### Band gap and lattice parameter c of crystals of space group R3 that contain oxygen

The table holds 6 crystals of space group R3 that contain oxygen with their band gap and lattice parameter c, all calculated with optB88-vdW using VASP 6.6.1.

```
crystal	band gap (eV)	c (Å)
Li2NbBiO6	1.39	14.34
LiNb2AgO6	2.06	14.13
KLiNb2O6	2.77	14.16
Li2NbSbO6	2.90	14.25
NaLiNb2O6	3.08	14.04
Li2NbPO6	3.21	13.65
```

As a rough rule, a larger band gap comes with a smaller lattice parameter c in these crystals. Li2NbSbO6 and LiNb2AgO6 do not fit the trend: band gap 2.90 eV against 2.06 eV, yet lattice parameter c 14.25 Å against 14.13 Å, so the lattice parameter c of Li2NbSbO6 is larger.

I should keep in mind that some of these crystals are only hypothetical. The calculations say nothing about whether they can be made.